# Change in volume per atom and distance to the site's neighbours in a set of point defects in crystals that contain germanium

I used UPET with PET-OMat-S+D3(BJ) to calculate the change in volume per atom and distance to the site's neighbours of 8 point defects in crystals that contain germanium, and the table lists the results.

```
crystal  crystal structure                                          defect  change in volume (%)  mean distance to neighbours (Å)
La2GeI2               R-3m                                          25% Te                 −1.26                             3.11
Ge                P6_3/mmc                                        12.5% In                  5.31                             2.65
CoGe                 P2_13                      Cu-doped, cell of 32 atoms                  0.81                             2.64
CsGeI3                 R3m                                         8.33% S                 −4.76                             2.42
SiGe                  Pmna  6.25% P, −3% biaxial strain in the (001) plane                 −0.42                             2.36
HfGe3O8               Cmmm                                         6.25% N                  0.70                             1.98
Si4GeC5               P3m1                      Al-doped, cell of 40 atoms                  0.23                             1.96
Si2GeN4                 Pm                                         6.25% C                  0.96                             1.81
```

The distance to the site's neighbours ranges from 1.81 Å for Si2GeN4 with 6.25% C to 3.11 Å for La2GeI2 with 25% Te. No clear trend links the changes in volume per atom in the table to the distances to the site's neighbours. The mean distance to the site's neighbours is 2.04 Å for the 3 crystals that contain silicon and 2.56 Å for the others.